Calculated outward shift of the neighbours and density of states near the Fermi level of point defects in crystals that contain niobium

For 11 point defects in crystals that contain niobium, the outward shift of the neighbours and density of states near the Fermi level were calculated with PBE+D3(BJ) in VASP 6.6.1 and are given in the table.

```
crystal    crystal structure                                                                                       defect  mean outward shift of neighbours (Å)  DOS within 0.4 eV of the Fermi level (states/eV per atom)
NbSeS                  P-6m2                                                   Nb vacancy (site 3 of 3), cell of 35 atoms                                  -0.1                                                      0.698
NbWSe2S2                P3m1                                                   Se vacancy (next to 3 W), cell of 23 atoms                                  -0.1                                                      0.444
NbW2MoS8                Pmm2                                           S vacancy (next to 2 Mo and 1 W), cell of 23 atoms                                   0.0                                                      0.299
NbW3Se4S4               P3m1                                                    W vacancy (site 2 of 3), cell of 35 atoms                                   0.0                                                      0.376
HfNbS4                 P-3m1                                                   S vacancy (next to 3 Hf), cell of 23 atoms                                   0.0                                                      0.518
NbWSeS3                 P3m1                                                                  W vacancy, cell of 23 atoms                                   0.0                                                      0.631
NbW3S8                  Pmm2                                                    W vacancy (site 1 of 3), cell of 23 atoms                                   0.0                                                      0.550
Nb2SeS3                 P3m1                                          Nb vacancy (next to 3 S and 3 Se), cell of 23 atoms                                   0.0                                                      0.574
NbFeSe4                P-6m2                                                  Se vacancy (next to 3 Nb), cell of 23 atoms                                   0.1                                                      0.576
NbSe2               P6_3/mmc                                                   Se vacancy (site 1 of 2), cell of 35 atoms                                   0.3                                                      0.598
NbPBr                  P-6m2  P-on-Nb antisite (next to 6 P), −0.75% biaxial strain in the (0001) plane, cell of 24 atoms                                   0.5                                                      0.519
```

The highest density of states near the Fermi level in the table belongs to the Nb vacancy in NbSeS (0.698 states/eV per atom), the lowest to the S vacancy in NbW2MoS8 (0.299 states/eV per atom). No clear link between outward shift of the neighbours and density of states near the Fermi level appears here. Mean density of states near the Fermi level: 0.460 states/eV per atom for the 5 crystals that contain tungsten, 0.581 states/eV per atom for the rest.